This table gives the change in volume per atom and distance to the site's neighbours of 6 point defects in crystals that contain rubidium. The values are results of calculations with MACE-MPA-0 in MACE.

| crystal | crystal structure | defect | change in volume (%) | mean distance to neighbours (Å) |
|---|---|---|---|---|
| RbNaH2 | P4/mmm | Cs-doped, cell of 32 atoms | 2.11 | 2.8835 |
| RbYSO | Pmm2 | Se-doped, cell of 32 atoms | 0.93 | 2.7426 |
| RbPb2PBr2 | P-6m2 | 12.5% Se | -0.37 | 3.2982 |
| RbKCl2 | P4/mmm | 12.5% Sr | 0.07 | 3.1920 |
| Rb3Cr2Cl9 | P6_3/mmc | Br-doped, cell of 28 atoms | 0.94 | 2.6249 |
| RbCl | R-3m | 6.25% Ba, +1% biaxial strain in the (111) plane | 0.25 | 3.2963 |

The change in volume per atom and the distance to the site's neighbours tend to move in opposite directions. Where the change in volume per atom is larger, the distance to the site's neighbours is mostly smaller. Not every pair follows this. Cs-doped RbNaH2 has a change in volume per atom of 2.11 %, and Se-doped RbYSO one of 0.93 %. The distance to the site's neighbours of Cs-doped RbNaH2 is larger, however, at 2.8835 Å compared with 2.7426 Å. The distance to the site's neighbours spans a range from 2.6249 Å for Br-doped Rb3Cr2Cl9 to 3.2982 Å for RbPb2PBr2 with 12.5% Se.